## Maximum zone-centre phonon frequency without LO shift, mean nearest-neighbour distance and minimum optical phonon frequency of crystals of three elements

GPAW 26.7.0 calculations at the PBE+D3(BJ) level supplied the maximum zone-centre phonon frequency without LO shift, mean nearest-neighbour distance and minimum optical phonon frequency of the 6 crystals of three elements collected here.

```json
[
  {"crystal": "GePbP2", "structure": "P3m1", "max. phonon at Γ, no LO shift (cm⁻¹)": 408, "mean nearest-neighbour distance (Å)": 2.42, "min. optical phonon at Γ (cm⁻¹)": 44.27},
  {"crystal": "SrSnO2", "structure": "P4mm", "max. phonon at Γ, no LO shift (cm⁻¹)": 363, "mean nearest-neighbour distance (Å)": 2.28, "min. optical phonon at Γ (cm⁻¹)": 143.44},
  {"crystal": "GaInS2", "structure": "P6_3mc", "max. phonon at Γ, no LO shift (cm⁻¹)": 329, "mean nearest-neighbour distance (Å)": 2.44, "min. optical phonon at Γ (cm⁻¹)": 21.72},
  {"crystal": "NbPI", "structure": "P-6m2", "max. phonon at Γ, no LO shift (cm⁻¹)": 298, "mean nearest-neighbour distance (Å)": 2.62, "min. optical phonon at Γ (cm⁻¹)": 21.98},
  {"crystal": "In8Se5S3", "structure": "P3m1", "max. phonon at Γ, no LO shift (cm⁻¹)": 272, "mean nearest-neighbour distance (Å)": 2.61, "min. optical phonon at Γ (cm⁻¹)": 13.79},
  {"crystal": "Bi2I5Br", "structure": "Cm", "max. phonon at Γ, no LO shift (cm⁻¹)": 143, "mean nearest-neighbour distance (Å)": 3.02, "min. optical phonon at Γ (cm⁻¹)": 32.34}
]
```

SrSnO2 has the smallest mean nearest-neighbour distance in the set, 2.28 Å, while that of Bi2I5Br is the largest, at 3.02 Å. A higher maximum zone-centre phonon frequency without LO shift generally goes with a smaller mean nearest-neighbour distance here, although individual crystals may not follow it. The rule does not hold for every pair. GePbP2 has a higher maximum zone-centre phonon frequency without LO shift than SrSnO2 (408 cm⁻¹ against 363 cm⁻¹), yet a larger mean nearest-neighbour distance (2.42 Å against 2.28 Å).